For 10 crystals of three elements, the c/a ratio, volume per atom and density given here come from r2SCAN calculations run in the unnamed plane-wave code. The formula alone fixes the mean atomic mass, so this column is not a computed result.

\begin{tabular}{lrrrrr}
\hline
crystal & structure & c/a & mean atomic mass (u) & volume per atom (Å³) & density (g/cm³) \\
\hline
CsGeI3 & R3m & 1.284 & 117.2 & 44.7 & 4.36 \\
CsLiBr2 & P4/nmm & 1.917 & 74.9 & 33.4 & 3.72 \\
Ge2Sb2Te5 & P-3m1 & 4.129 & 114.1 & 30.9 & 6.14 \\
LuAgTe2 & R-3m & 4.877 & 134.5 & 28.4 & 7.87 \\
BaHCl & P4/nmm & 1.645 & 57.9 & 23.4 & 4.12 \\
GaCuSe2 & chalcopyrite & 1.979 & 72.8 & 21.8 & 5.54 \\
BiVO4 & I4\_1/a & 2.269 & 54.0 & 12.7 & 7.06 \\
LaAlO3 & R-3c & 2.442 & 42.8 & 10.9 & 6.52 \\
LiNbO3 & R3c & 2.703 & 29.6 & 10.6 & 4.64 \\
LiTaO3 & R3c & 2.687 & 47.2 & 10.5 & 7.46 \\
\hline
\end{tabular}

LuAgTe2 has the largest c/a ratio in the table (4.877), and CsGeI3 has the smallest c/a ratio (1.284). As a rule, though not strictly, c/a ratios and densities rise together in this table. The tendency does not hold for LiNbO3 and BiVO4. With a larger c/a ratio (2.703 against 2.269), LiNbO3 still has a lower density (4.64 g/cm³ against 7.06 g/cm³). A close c/a ratio, 2.703 against 2.687, does not give LiNbO3 and LiTaO3 a close density, which is 4.64 g/cm³ against 7.46 g/cm³.